Crystals of space group P4mm that contain ruthenium: mean nearest-neighbour distance and Poisson's ratio

The table lists the mean nearest-neighbour distance and Poisson's ratio of 12 crystals of space group P4mm that contain ruthenium, calculated with MACE-MPA-0 in MACE 0.3.16.

```
crystal	mean nearest-neighbour distance (Å)	Poisson's ratio
HfTaNbRu3	2.741	0.3861
ZnPdRuPb	2.736	0.3863
TiTaNbRu3	2.683	0.3568
Ti3Ta2CuRu4	2.671	0.3418
SrZrRu2Si2	2.616	0.2872
TiCuAgRu	2.614	0.3623
SrHfRu2Si2	2.608	0.3006
SrTiRu2Si2	2.578	0.3235
TiCo3Ru3Mo	2.574	0.3090
TiAlNiRu	2.573	0.3019
Al3NiPtRu	2.563	0.3219
Al3CoNiRu	2.513	0.2627
```

Across the table, mean nearest-neighbour distance and Poisson's ratio largely rise together. The trend does not hold for SrZrRu2Si2 compared with Al3NiPtRu. With a mean nearest-neighbour distance of 2.616 Å against 2.563 Å, SrZrRu2Si2 still has the lower Poisson's ratio, 0.2872 against 0.3219. SrZrRu2Si2 and TiCuAgRu are close in mean nearest-neighbour distance, at 2.616 Å and 2.614 Å, yet their Poisson's ratio differs markedly, 0.2872 for SrZrRu2Si2 and 0.3623 for TiCuAgRu. The mean nearest-neighbour distance ranges from 2.513 Å for Al3CoNiRu to 2.741 Å for HfTaNbRu3. In the series SrTiRu2Si2 2.578 Å, SrZrRu2Si2 2.616 Å, SrHfRu2Si2 2.608 Å, one element moves down its group, but the mean nearest-neighbour distance does not change in one direction throughout.